We calculated the minimum direct gap, formation energy and isotopically pure lattice thermal conductivity at 300 K of 15 crystals of two elements. The calculations used PBEsol and were run in VASP 6.6.1.

```
crystal	minimum direct gap (eV)	formation energy (eV/atom)	lattice thermal conductivity at 300 K, single isotopes (W/(m K))
HfS2 (Fd-3m)	0.409	-1.5994	5
GeO2 (P3_121)	3.420	-1.7045	6
Ga2O3 (P6_3/mmc)	2.079	-1.8988	7
Na2O (rutile)	1.021	-1.1948	7
CaF2 (rutile)	6.793	-3.9009	8
CaSe (rock salt)	2.842	-2.0441	16
MgS (rock salt)	3.710	-1.4916	19
AlAs (P4_2/mnm)	1.535	-0.3651	23
CaS (rock salt)	3.003	-2.2069	29
IrAs2 (P2_1/c)	1.006	-0.4951	30
AlP (P4_2/mnm)	1.742	-0.5043	38
RuS2 (Pa-3)	0.760	-0.7050	39
Si9Ge (Imm2)	0.644	0.0032	53
Si2Ge (I4_1/amd)	0.364	0.0141	66
BP (R-3m)	2.346	-0.3373	398
```

At the top of the range in isotopically pure lattice thermal conductivity at 300 K is BP, with 398 W/(m K). At the bottom is HfS2, with 5 W/(m K). Crystals with a higher isotopically pure lattice thermal conductivity at 300 K mostly have a higher formation energy as well. CaS and Na2O break the tendency. With 29 W/(m K), CaS has a higher isotopically pure lattice thermal conductivity at 300 K than Na2O, which has 7 W/(m K). Yet the formation energy of CaS, -2.2069 eV/atom, is lower than that of Na2O, -1.1948 eV/atom.